Computed distance to the site's neighbours, change in volume per atom and maximum gap near the Fermi level of point defects in crystals that contain selenium

Below are HSE06 values of distance to the site's neighbours, change in volume per atom and maximum gap near the Fermi level for 6 point defects in crystals that contain selenium, obtained with VASP.

| crystal | crystal structure | defect | mean distance to neighbours (Å) | change in volume (%) | max. gap near the Fermi level (eV) |
|---|---|---|---|---|---|
| PbSe | rock salt | 12.5% Na | 3.0299 | -2.7 | 0.5 |
| InAgSe2 | I-42d | Si-doped, cell of 40 atoms | 2.3183 | -0.8 | 0.9 |
| Ga2CuAgTe2Se2 | C2 | 25% Zn | 2.5597 | -0.5 | 0.9 |
| SrCuSeF | P4/nmm | 12.5% Na | 2.3483 | -0.2 | 2.3 |
| MgZnSe2 | Cm | Al-doped, +0.8% biaxial strain in the (10-10) plane, cell of 32 atoms | 2.4643 | 1.0 | 2.4 |
| Bi2SeO2 | I4/mmm | 20% Te | 3.5781 | 2.1 | 1.0 |

The change in volume per atom ranges from -2.7 % for PbSe with 12.5% Na to 2.1 % for Bi2SeO2 with 20% Te. Crystals with a larger maximum gap near the Fermi level mostly have a larger change in volume per atom as well. An exception is SrCuSeF with 12.5% Na: its maximum gap near the Fermi level is larger than that of Bi2SeO2 with 20% Te (2.3 eV against 1.0 eV), yet its change in volume per atom is smaller (-0.2 % against 2.1 %).